## Calculated band gaps of crystals that contain tantalum

In the table, 9 crystals that contain tantalum are given with their band gaps, which were obtained from G0W0@HSE06 calculations in VASP. All structures had been relaxed beforehand, with r2SCAN. The mean atomic mass column is obtained from the formula alone, not from the calculations.

\begin{tabular}{lrr}
\hline
crystal & band gap (eV) & mean atomic mass (u) \\
\hline
Ba2TaBiO6 (Fm-3m) & 4.2 & 76.1 \\
LaTaO4 (C2/c) & 6.2 & 64.0 \\
Ba2TaGaO6 (Fm-3m) & 6.1 & 62.1 \\
Ba2TaFeO6 (Fm-3m) & 3.5 & 60.7 \\
Ba2ScTaO6 (Fm-3m) & 5.3 & 59.7 \\
Ba2TaAlO6 (Fm-3m) & 5.8 & 57.9 \\
BaCaScTaO6 (F-43m) & 5.4 & 49.9 \\
ScTaO4 (C2/c) & 6.1 & 48.3 \\
Ca2ScTaO6 (Fm-3m) & 5.6 & 40.2 \\
\hline
\end{tabular}

Among the listed crystals, the band gap is largest for LaTaO4, at 6.2 eV, and smallest for Ba2TaFeO6, at 3.5 eV. The band gap cannot be told from the mean atomic mass here, since no clear relation between the two is found. A mean band gap of 5.0 eV is found for the 6 crystals that contain barium, compared with 6.0 eV for the rest. Although the mean atomic mass is nearly the same for Ba2TaFeO6 (60.7 u) and Ba2ScTaO6 (59.7 u), their band gap is not: 3.5 eV for Ba2TaFeO6, 5.3 eV for Ba2ScTaO6.